### Point defects in crystals that contain aluminium: calculated distance to the site's neighbours and maximum atomic spin moment

This table gathers calculated values of the distance to the site's neighbours and maximum atomic spin moment for 10 point defects in crystals that contain aluminium. All of them come from PBEsol calculations run in VASP.

| crystal | crystal structure | defect | mean distance to neighbours (Å) | max. spin moment of an atom (μB) |
|---|---|---|---|---|
| Al3InO6 | R3 | Er-doped, cell of 40 atoms | 2.244 | 2.877 |
| Mg3AlPt2 | Fd-3m | Fe-doped, cell of 24 atoms | 2.761 | 1.915 |
| Mn2AlB2 | Cmmm | 25% C | 1.675 | 0.858 |
| AlCl3 | – | 4.17% Se, sheet | 2.483 | 0.520 |
| Al4CoCu2Ir | P4mm | 6.25% Ge | 2.588 | 0.460 |
| Al3GaO6 | R3 | Ge-doped, cell of 40 atoms | 2.080 | 0.334 |
| AlGaIn2O6 | P-6m2 | 25% Mg | 2.138 | 0.290 |
| LiAlO2 | P3m1 | Mg-doped, cell of 36 atoms | 2.040 | 0.281 |
| AlCuO2 | P6_3/mmc | P-doped, cell of 32 atoms | 2.219 | 0.251 |
| YScAlInN4 | Cm | C-doped, cell of 32 atoms | 2.312 | 0.238 |

No clear connection between the distance to the site's neighbours and the maximum atomic spin moment can be seen in these results. The largest distance to the site's neighbours in this set belongs to Fe-doped Mg3AlPt2 (2.761 Å), and the smallest distance to the site's neighbours belongs to Mn2AlB2 with 25% C (1.675 Å). The comparison of Er-doped Al3InO6 with P-doped AlCuO2 shows that nearly equal distance to the site's neighbours (2.244 Å against 2.219 Å) can come with a clearly different maximum atomic spin moment (2.877 μB against 0.251 μB).